Point defects in crystals that contain phosphorus and their substitution energy and density of states near the Fermi level

The substitution energy and density of states near the Fermi level given here for 8 point defects in crystals that contain phosphorus are calculated values, obtained with PBE in GPAW 26.7.0.

| crystal | crystal structure | defect | substitution energy (eV) | DOS within 0.4 eV of the Fermi level (states/eV per atom) |
|---|---|---|---|---|
| In2SbP | R3m | Si-doped, cell of 28 atoms | 1.341 | 0.134 |
| NiPS | P2_13 | Se-doped, cell of 24 atoms | 0.324 | 0.521 |
| Ca3Hg3As2P | P3 | Ge-doped, cell of 27 atoms | 0.479 | 0.353 |
| Al2AsP | P-3m1 | Ge-doped, cell of 48 atoms | 1.306 | 0.221 |
| AlInB2P4 | R3m | Ge-doped, cell of 32 atoms | 0.128 | 0.105 |
| MoP | WC type | S-doped, −0.8% biaxial strain in the (0001) plane, cell of 36 atoms | 0.602 | 0.389 |
| CoWP | Pnma | Ni-doped, cell of 24 atoms | 0.374 | 0.639 |
| ZrP2 | Pnma | Nb-doped, cell of 24 atoms | 1.407 | 0.238 |

Values of density of states near the Fermi level extend from 0.105 states/eV per atom, calculated for Ge-doped AlInB2P4, up to 0.639 states/eV per atom, calculated for Ni-doped CoWP. The density of states near the Fermi level shows no clear dependence on the substitution energy among these crystals. The defects are neutral, and their energies refer to atoms exchanged with the pure elements.